### Crystals of space group I4/mmm that contain rhodium: density, lattice parameter a and density of states near the Fermi level

The density, lattice parameter a and density of states near the Fermi level given here for 7 crystals of space group I4/mmm that contain rhodium are results of PBE calculations carried out with GPAW 26.7.0.

\begin{tabular}{lrrr}
\hline
crystal & density (g/cm³) & a (Å) & DOS within 0.2 eV of the Fermi level (states/eV per atom) \\
\hline
SrRh2Ge2 & 7.5 & 4.23 & 0.3 \\
YRh2Si2 & 7.0 & 4.07 & 0.5 \\
YRh2Ge2 & 8.2 & 4.14 & 0.5 \\
LaRh2Ge2 & 8.5 & 4.22 & 0.6 \\
CaRh2P2 & 6.4 & 4.06 & 0.6 \\
SrRh2P2 & 6.3 & 3.98 & 0.7 \\
Cu2Rh & 9.9 & 2.66 & 1.0 \\
\hline
\end{tabular}

A tendency is seen for the lattice parameter a to be smaller in crystals whose density of states near the Fermi level is higher. LaRh2Ge2 does not follow this tendency. Compared with YRh2Si2, it has the higher density of states near the Fermi level (0.6 states/eV per atom against 0.5 states/eV per atom), but the larger lattice parameter a (4.22 Å against 4.07 Å).